## Worked example: volume per atom and Fermi velocity for crystals that contain tellurium

Below are 8 crystals that contain tellurium. Their volume per atom and Fermi velocity were computed at the PBE level with VASP 6.6.1.

\begin{tabular}{lrrr}
\hline
crystal & structure & volume per atom (Å³) & mean Fermi velocity (×10⁵ m/s) \\
\hline
Ga2TeN & R-3m & 17.71 & 7.499 \\
Cu2TeSe & P-6m2 & 19.08 & 6.156 \\
YCuTeO & P3m1 & 21.46 & 2.771 \\
NiTe2 & CdI2 type & 23.24 & 5.544 \\
ZnHgTeS & P4/mmm & 23.49 & 7.483 \\
GaInTeSe & P4/mmm & 26.58 & 8.552 \\
GeTe & WC type & 27.41 & 7.281 \\
HgTe & CsCl type & 27.60 & 7.438 \\
\hline
\end{tabular}

Now we compare the volume per atom with the Fermi velocity. In this table, no clear relation between them can be seen. Of all the crystals, HgTe has the largest volume per atom, with 27.60 Å³. At the other end stands Ga2TeN, with 17.71 Å³.